Computed band gap, density and mean nearest-neighbour distance for crystals that contain oxygen

Below are 8 crystals that contain oxygen with their band gap, density and mean nearest-neighbour distance. We computed them with LDA, using GPAW 26.7.0.

```
crystal	structure	band gap (eV)	density (g/cm³)	mean nearest-neighbour distance (Å)
PbO2	Pa-3	0.000	10.635	2.17
HgO	zinc blende	0.000	10.565	2.23
LiO	zinc blende	0.000	1.858	1.88
TiTaPb2O6	P4/mmm	0.000	9.951	2.11
Mg2ZrSnO6	Fm-3m	0.991	4.664	2.15
TiO2	I4/mmm	1.506	3.846	1.84
SnPbO3	P4mm	1.518	9.399	2.11
LiGaO2	I4_1/amd	3.307	5.235	1.98
```

- In mean nearest-neighbour distance, TiO2 sits at the bottom with 1.84 Å. HgO sits at the top with 2.23 Å.
- The mean nearest-neighbour distance and the density mostly go together: a larger mean nearest-neighbour distance usually means a higher density.
- Not all crystals follow this. Mg2ZrSnO6 has a larger mean nearest-neighbour distance than TiTaPb2O6, 2.15 Å against 2.11 Å. Its density, 4.664 g/cm³, is still lower than the 9.951 g/cm³ of TiTaPb2O6.

Measured band gaps are usually larger than those from LDA. Volumes from LDA are usually slightly smaller than measured ones. Densities are therefore slightly too high.